### Calculated bulk modulus, transverse speed of sound and density of crystals that contain arsenic

We calculated the bulk modulus, transverse speed of sound and density of 6 crystals that contain arsenic with r2SCAN in VASP. The results are collected in the table below.

| crystal | structure | bulk modulus (GPa) | transverse speed of sound (km/s) | density (g/cm³) |
|---|---|---|---|---|
| CoAs | Pnma | 170.6 | 3.27 | 8.490 |
| In2CdSiAs4 | I-42m | 62.7 | 2.44 | 5.309 |
| In3As2N | I-4m2 | 74.5 | 2.29 | 5.988 |
| Sr3As2 | Fdd2 | 30.4 | 1.92 | 3.709 |
| Al2GaBiAs2 | P3m1 | 60.9 | 2.62 | 5.193 |
| AlBAs2 | P-4m2 | 98.0 | 3.99 | 4.295 |

As a rule of thumb for this table, the higher the density, the higher the bulk modulus. Not every pair of crystals follows it. In2CdSiAs4 and AlBAs2 do not follow this tendency. In2CdSiAs4 has the higher density (5.309 g/cm³ against 4.295 g/cm³), but its bulk modulus is lower (62.7 GPa against 98.0 GPa).